## Computed maximum shift of a host atom and outward shift of the neighbours for germanium vacancies

Using MACE, I obtained the maximum shift of a host atom and outward shift of the neighbours of 9 germanium vacancies at the MACE-MPA-0 level. These calculated values are listed in the table.

| crystal | crystal structure | defect | max. shift of a host atom (Å) | mean outward shift of neighbours (Å) |
|---|---|---|---|---|
| Ge3As4 | P31c | Ge vacancy (site 2 of 2), cell of 27 atoms | 2.28 | −0.63 |
| Si4Ge4SnC | Cm | Ge vacancy (site 1 of 4), cell of 29 atoms | 0.64 | −0.42 |
| Ge7C | P-43m | Ge vacancy (next to 4 Ge), cell of 31 atoms | 0.45 | −0.40 |
| SiGe3 | P6_3mc | Ge vacancy (next to 1 Ge and 3 Si), cell of 31 atoms | 0.36 | −0.21 |
| SiGe5 | R3 | Ge vacancy (site 6 of 6), cell of 23 atoms | 0.34 | −0.31 |
| Ge4SeS7 | R3m | Ge vacancy (next to 6 S), cell of 23 atoms | 0.19 | 0.16 |
| Ge2SiN4 | P2_1/m | Ge vacancy (site 1 of 2), cell of 27 atoms | 0.15 | 0.01 |
| Si2GeN4 | Imma | Ge vacancy, cell of 55 atoms | 0.15 | 0.12 |
| GeC7 | P-43m | Ge vacancy, cell of 63 atoms | 0.10 | −0.10 |

The maximum shift of a host atom and the outward shift of the neighbours broadly run against each other in this table. A larger maximum shift of a host atom usually comes with a smaller outward shift of the neighbours. I find a departure from this tendency in the Ge vacancy in Ge4SeS7 and the Ge vacancy in GeC7. The maximum shift of a host atom is 0.19 Å for the Ge vacancy in Ge4SeS7 and 0.10 Å for the Ge vacancy in GeC7, so it is larger for the Ge vacancy in Ge4SeS7, yet the outward shift of the neighbours of the Ge vacancy in Ge4SeS7, 0.16 Å, is larger than the −0.10 Å of the Ge vacancy in GeC7. The maximum shift of a host atom ranges from 0.10 Å for the Ge vacancy in GeC7 to 2.28 Å for the Ge vacancy in Ge3As4.